Crystals with the rock-salt structure: calculated maximum zone-centre phonon frequency without LO shift, minimum direct gap and lattice parameter a

Using CP2K with PBE+D3(BJ), the maximum zone-centre phonon frequency without LO shift, minimum direct gap and lattice parameter a were calculated for 6 crystals with the rock-salt structure, and the table below presents them side by side.

```
crystal	max. phonon at Γ, no LO shift (cm⁻¹)	minimum direct gap (eV)	a (Å)
CsI	65	3.945	7.720
KH	494	3.463	5.579
CsH	395	2.287	6.353
SrO	210	3.369	5.163
KI	108	3.914	6.991
ZnO	227	2.113	4.307
```

Crystals with a larger lattice parameter a tend to have a larger minimum direct gap as well, although this is a tendency rather than a strict rule. Compare CsH with KH: CsH has the larger lattice parameter a, 6.353 Å against 5.579 Å, while its minimum direct gap of 2.287 eV is smaller than the 3.463 eV of KH. Of all the crystals in the table, CsI has the largest lattice parameter a, at 7.720 Å, whereas ZnO has the smallest lattice parameter a, at 4.307 Å.